**Crystals that contain nickel: calculated density of states near the Fermi level, density and volume per atom**

The following table gives calculated values of density of states near the Fermi level, density and volume per atom for 7 crystals that contain nickel. The calculations were carried out in ABINIT 10.8.3 at the LDA level. The column giving the mean atomic mass is determined by the formula of each crystal rather than by the calculations.

| crystal | structure | mean atomic mass (u) | DOS within 0.2 eV of the Fermi level (states/eV per atom) | density (g/cm³) | volume per atom (Å³) |
|---|---|---|---|---|---|
| LiNi2Si | Heusler | 38 | 0.538 | 6.4 | 9.9 |
| HfNi2Sn | Heusler | 104 | 0.499 | 12.0 | 14.3 |
| ZrGaNi2 | Heusler | 70 | 0.773 | 8.7 | 13.3 |
| CaNi2As2 | I4/mmm | 61 | 0.464 | 6.6 | 15.4 |
| Al2NiAg | Heusler | 55 | 0.222 | 6.9 | 13.3 |
| ZrNi2Si2 | I4/mmm | 53 | 0.563 | 6.7 | 13.1 |
| TaNbNi2 | P4/mmm | 98 | 0.929 | 12.1 | 13.4 |

Of all the crystals listed, CaNi2As2 shows the largest volume per atom (15.4 Å³) and LiNi2Si the smallest (9.9 Å³). On the whole, the volume per atom is larger where the mean atomic mass is higher, even if not every pair of crystals follows this pattern. An exception to the trend appears when TaNbNi2 is compared with CaNi2As2. The mean atomic mass of TaNbNi2, 98 u, is higher than that of CaNi2As2, 61 u, and still its volume per atom is smaller, 13.4 Å³ against 15.4 Å³.